Table of defect formation energy and density of states near the Fermi level for point defects in crystals that contain ruthenium

Consider 20 point defects in crystals that contain ruthenium. For each of them, defect formation energy and density of states near the Fermi level were calculated with PBEsol, using VASP, and the results are collected in the table.

```
crystal,crystal structure,defect,defect formation energy (eV),DOS within 0.4 eV of the Fermi level (states/eV per atom)
Ru,fcc,"Ru interstitial, cell of 28 atoms",8.1,0.947
IrRu2WO8,Cmmm,"O vacancy (next to 2 Ru and 1 W), cell of 23 atoms",4.4,0.641
Ru3Re,P6_3/mmc,"Ru vacancy, cell of 23 atoms",3.2,0.759
ZrRuP,P-62m,"Ru-on-P antisite (next to 6 Ru and 3 Zr), cell of 27 atoms",2.4,0.505
TaRu3,Cu3Au type,"Ru vacancy, cell of 31 atoms",2.3,1.090
RhRu,R-3m,"Ru vacancy, cell of 31 atoms",2.3,1.114
Al4CoNiRu2,R-3m,"Ni vacancy, cell of 31 atoms",2.2,0.330
RuBiO3,R3c,"Ru-on-Bi antisite, cell of 30 atoms",2.1,0.573
Al4Co2PtRu,Cmmm,"Al-on-Pt antisite, −1.5% biaxial strain in the (001) plane, cell of 32 atoms",2.0,0.402
Al2Ru,P4/mmm,"Ru vacancy, cell of 23 atoms",1.9,0.376
Al2CoRu,P4/mmm,"Co vacancy, cell of 31 atoms",1.6,0.634
CoRu2Sn,Heusler,"Co-on-Sn antisite, cell of 32 atoms",1.2,1.448
ScRuB,P-62m,"B vacancy (9-fold site), cell of 26 atoms",0.9,0.551
IrRu,WC type,"H interstitial, cell of 37 atoms",0.6,0.932
In2Ru,Fddd,"H interstitial, cell of 25 atoms",0.3,0.313
NiPd2RuGe2,P-4m2,"Ni vacancy, cell of 23 atoms",0.1,0.534
Ti2TaNbRu4,R-3m,"Nb-on-Ru antisite (next to 1 Nb, 3 Ta and 4 Ti), cell of 32 atoms",-0.1,0.769
GaRu3,P6_3/mmc,"Ru-on-Ga antisite, cell of 24 atoms",-0.6,1.222
RuMo,WC type,"Ru-on-Mo antisite, +1.6% biaxial strain in the (0001) plane, cell of 36 atoms",-0.6,0.985
Al3CuRu,I4mm,"O interstitial, cell of 26 atoms",-2.4,0.276
```

Plotted against each other, density of states near the Fermi level and defect formation energy would show no clear trend in this table.